**A table of mean nearest-neighbour distance and formation energy for crystals that contain aluminium**

Using SevenNet-0+D3(BJ) in SevenNet, we obtained the mean nearest-neighbour distance and formation energy of 9 crystals that contain aluminium. The table shows them.

| crystal | structure | mean nearest-neighbour distance (Å) | formation energy (eV/atom) |
|---|---|---|---|
| AlGaO3 | Cm | 1.83 | -2.53 |
| ScAl2InO6 | P2_1/c | 1.84 | -2.72 |
| GaAlN2 | Cm | 1.91 | -1.09 |
| Y2AlGaO6 | R3 | 1.98 | -3.11 |
| GaAlN2 | P4/mmm | 2.05 | -0.83 |
| GaAlAs2 | Cm | 2.45 | -0.38 |
| AlGa2Sb3 | P3m1 | 2.66 | -0.09 |
| GaAlSb2 | P3m1 | 2.66 | -0.09 |
| Na3AlSiSe | Ima2 | 2.73 | -0.43 |

On average, the formation energy is -2.79 eV/atom for the 3 crystals that contain oxygen. For the rest, it is -0.48 eV/atom. A trend links the two properties. When the mean nearest-neighbour distance is larger, the formation energy is usually higher as well. Y2AlGaO6 and AlGaO3 go against this trend. The mean nearest-neighbour distance of Y2AlGaO6 is larger (1.98 Å against 1.83 Å). Yet its formation energy is lower: -3.11 eV/atom against -2.53 eV/atom.